### Computed mean nearest-neighbour distance, layer spacing and interlayer binding energy for a set of sheets that contain iodine

The entries of the following table give the mean nearest-neighbour distance, layer spacing and interlayer binding energy of 6 sheets that contain iodine, as computed with PBE+D3(BJ) in Quantum ESPRESSO 7.5.

```
crystal                          form  mean nearest-neighbour distance (Å)  layer spacing (Å)  binding energy of the two layers (J/m²)
CuI             turned 180°, I over I                               2.5948             7.7293                                    0.225
PbI2               parallel, I over I                               3.2404             7.8985                                    0.120
CdI2            turned 180°, I over I                               3.0044             7.6124                                    0.136
Cd2AsI   turned 180°, I over a hollow                               2.6894             7.2637                                    0.288
Al2GeI2        turned 180°, I over Al                               2.7366             9.9216                                    0.272
Zn2PI           turned 180°, I over I                               2.4046             7.0383                                    0.320
```

On the whole, the mean nearest-neighbour distance runs against the interlayer binding energy, with crystals of higher interlayer binding energy mostly showing a smaller mean nearest-neighbour distance. The trend does not hold for every pair. For Cd2AsI the interlayer binding energy is 0.288 J/m², higher than the 0.225 J/m² of CuI, but the mean nearest-neighbour distance of Cd2AsI is 2.6894 Å, which is larger than the 2.5948 Å found for CuI. The two ends of the range in mean nearest-neighbour distance are marked by PbI2, with 3.2404 Å, and by Zn2PI, with 2.4046 Å.